We computed the formation energy, effective electron mass, band gap and volume per atom of 8 crystals that contain magnesium with LDA in VASP 6.6.1. The values are listed below.

```
crystal       structure  formation energy (eV/atom)  electron mass (mₑ)  band gap (eV)  volume per atom (Å³)
Mg6ZnS7           I-4m2                      -1.420                0.24          2.989                 21.45
CaMgCo4S8         F-43m                      -0.854                0.39          0.615                 16.54
Mg3Zn4CdS8           Pm                      -1.082                0.19          2.052                 20.48
MgSc2ZnAl2O8       Imm2                      -3.310                0.47          3.895                 10.38
Mg2PbO4          spinel                      -2.304                0.13          0.681                 11.57
MgZnCd4Se6           Pm                      -0.665                0.08          0.774                 25.98
MgCdPF            P-6m2                      -1.194                0.21          0.403                 19.60
CaMg3O8             R-3                      -2.169                1.59          3.141                  9.81
```

The effective electron mass is largest for CaMg3O8 (1.59 mₑ) and smallest for MgZnCd4Se6 (0.08 mₑ). In most cases, a larger effective electron mass goes together with a smaller volume per atom. A comparison of Mg6ZnS7 with Mg2PbO4 runs against this tendency: Mg6ZnS7 has a larger effective electron mass (0.24 mₑ against 0.13 mₑ), and yet its volume per atom, 21.45 Å³, is larger than the 11.57 Å³ of Mg2PbO4. Averaged over the 3 crystals that contain oxygen, the effective electron mass is 0.73 mₑ. For the others, the mean is 0.22 mₑ.